For 11 crystals that contain manganese we tabulate the volume per atom and net spin moment per atom outside the frozen 4f shells. These are computed results, obtained with PBE using VASP. The mean atomic mass is simply read off from the formula of each crystal, not obtained from the calculations.

```
crystal,structure,volume per atom (Å³),"net moment per atom, without frozen 4f (μB)",mean atomic mass (u)
Er3Mn4Co5Pb6,Cmmm,20.48,1.18,125.5
Tm3Mn4Si4,Immm,16.46,0.82,76.3
Dy4Mn5Co3,P6_3/mmc,15.72,0.60,91.8
Pr10Mn3Sb3,P-62m,30.80,0.51,121.2
Dy2Mn3Ni,Cmcm,16.77,0.41,91.4
ErMnSi2,Immm,15.94,0.26,69.6
Dy8MnGa3,P6_3mc,25.20,0.09,130.3
Ho2Mn3B6,Cmmm,10.76,0.00,50.9
TbMn4Al8,I4/mmm,15.13,0.00,45.7
Nd3Mn6Al2,I-42m,18.99,0.00,74.2
Dy2MnS5,Pbam,19.14,0.00,67.5
```

As a general trend, a crystal with a larger net spin moment per atom outside the frozen 4f shells tends to have a higher mean atomic mass too. The trend does not hold for Tm3Mn4Si4 and Dy8MnGa3. Although the net spin moment per atom outside the frozen 4f shells of Tm3Mn4Si4 is larger (0.82 μB against 0.09 μB), its mean atomic mass of 76.3 u is lower than the 130.3 u of Dy8MnGa3.